Calculated values of formation energy, maximum atomic spin moment and volume per atom follow for 11 crystals of space group P2_1/c. Method: PBE+U. Program: VASP. Unlike the other columns, mean atomic mass is not a calculated value. It is set by the formula. These calculations do not show whether all of these crystals can be made. Some exist only on paper.

| crystal | formation energy (eV/atom) | max. spin moment of an atom (μB) | volume per atom (Å³) | mean atomic mass (u) |
|---|---|---|---|---|
| Eu2BIO3 | -2.93 | 6.7 | 19.63 | 69.9 |
| Cr2Fe2Bi2O9 | -1.91 | 4.2 | 14.00 | 51.8 |
| EuB2S4 | -1.22 | 6.7 | 19.08 | 43.1 |
| NbFeCo2O6 | -1.95 | 4.3 | 10.73 | 36.3 |
| V2AgF8 | -2.73 | 1.6 | 15.75 | 32.9 |
| Sr2MnB2O6 | -2.97 | 4.6 | 13.68 | 31.6 |
| K4Mn2O5 | -1.75 | 4.0 | 17.79 | 31.5 |
| MnCu2F8 | -2.09 | 3.2 | 12.18 | 30.4 |
| Na2Co2O3 | -1.43 | 2.6 | 13.12 | 30.3 |
| TiV2Mn2O8 | -2.49 | 4.5 | 12.14 | 29.8 |
| TiVO4 | -2.94 | 1.1 | 11.13 | 27.1 |

There is no clear trend between the formation energy and the volume per atom here. Eu2BIO3 (-2.93 eV/atom) and TiVO4 (-2.94 eV/atom) are close in formation energy. Their volume per atom values, 19.63 Å³ and 11.13 Å³, are well apart.